Here are 8 crystals that contain titanium with their density of states near the Fermi level, volume per atom and density. The values come from optB86b-vdW calculations run in VASP 6.6.1.

```
crystal,structure,DOS within 0.2 eV of the Fermi level (states/eV per atom),volume per atom (Å³),density (g/cm³)
TiWN2,P4/mmm,0.5,9.83,10.97
Ti3C2N,P-3m1,0.2,9.88,5.09
Ti3C2N,I4/mmm,0.3,9.85,5.10
Ti2NbCN2,I4/mmm,0.4,10.10,6.26
Ti3W5,Im-3m,1.3,15.73,14.02
TiAl3,I4/mmm,0.3,15.66,3.41
Hf2Ti3CN4,I4mm,0.4,10.54,8.96
TiCdSO2,P4/mmm,0.1,14.71,5.07
```

Going up in density, the density of states near the Fermi level mostly goes up as well: a higher density tends to come with a higher density of states near the Fermi level. A case that breaks the pattern is Ti3C2N (P-3m1). Its density is higher than that of TiAl3 (5.09 g/cm³ vs. 3.41 g/cm³), and still its density of states near the Fermi level is lower, 0.2 states/eV per atom against 0.3 states/eV per atom for TiAl3. Of all the crystals listed, Ti3W5 has the highest density of states near the Fermi level and TiCdSO2 the lowest density of states near the Fermi level: 1.3 states/eV per atom and 0.1 states/eV per atom, respectively. Bear in mind that some of these crystals exist only on paper, and calculations like these don't show which ones can be made.